Below are band gap and effective hole mass of 18 crystals that contain barium. None of the values is measured. They were computed in VASP 6.6.1 with r2SCAN. These calculations start from structures relaxed with PBEsol. The formula determines the mean atomic mass. No calculation was involved.

| crystal | band gap (eV) | hole mass (mₑ) | mean atomic mass (u) |
|---|---|---|---|
| BaCdAsF (P4/nmm) | 1.302 | 0.42 | 85.92 |
| BaHfS3 (cubic perovskite) | 0.975 | 0.59 | 82.40 |
| BaCdPF (P4/nmm) | 1.439 | 0.50 | 74.93 |
| Ba2BiSbCl2O4 (Amm2) | 3.456 | 3.09 | 74.03 |
| Ba3Ta2SnO9 (P-3m1) | 1.719 | 0.51 | 69.11 |
| BaCeO3 (Pnma) | 2.487 | 1.18 | 65.09 |
| Ba3Hf2TiO9 (P-3m1) | 3.100 | 1.18 | 64.06 |
| Ba3SrMg2P3Cl3 (Cm) | 0.405 | 0.84 | 62.29 |
| Ba2Sr2Mg2P3Cl3 (Cm) | 0.310 | 0.75 | 58.15 |
| Ba3HfTi2O9 (P-3m1) | 2.554 | 1.16 | 55.35 |
| BaSr2Sn3O9 (P4/mmm) | 1.955 | 1.47 | 54.18 |
| BaSr3Mg2P3Cl3 (Cm) | 0.811 | 1.16 | 54.01 |
| BaSrWMoO8 (I-4) | 4.433 | 2.77 | 52.73 |
| BaSrO4 (Pmn2_1) | 2.895 | 2.32 | 48.16 |
| Ba4Si3GeO12 (P1) | 4.854 | 3.77 | 44.91 |
| BaTi2SnO6 (Amm2) | 1.940 | 2.16 | 44.78 |
| BaMo2Se2O11 (Cmc2_1) | 2.761 | 3.66 | 41.45 |
| BaZrB2O6 (R-3) | 4.976 | 2.95 | 34.62 |

The effective hole mass spans from 0.42 mₑ for BaCdAsF to 3.77 mₑ for Ba4Si3GeO12. The effective hole mass and the band gap tend to rise together. Crystals with a larger effective hole mass mostly have a larger band gap.

Ba3SrMg2P3Cl3 goes against this trend. Its effective hole mass is larger than that of BaCdPF, 0.84 mₑ against 0.50 mₑ. Yet its band gap is smaller, 0.405 eV against 1.439 eV. Ba3Hf2TiO9 and BaSr3Mg2P3Cl3 have nearly the same effective hole mass: 1.18 mₑ and 1.16 mₑ. Their band gaps differ clearly: 3.100 eV and 0.811 eV.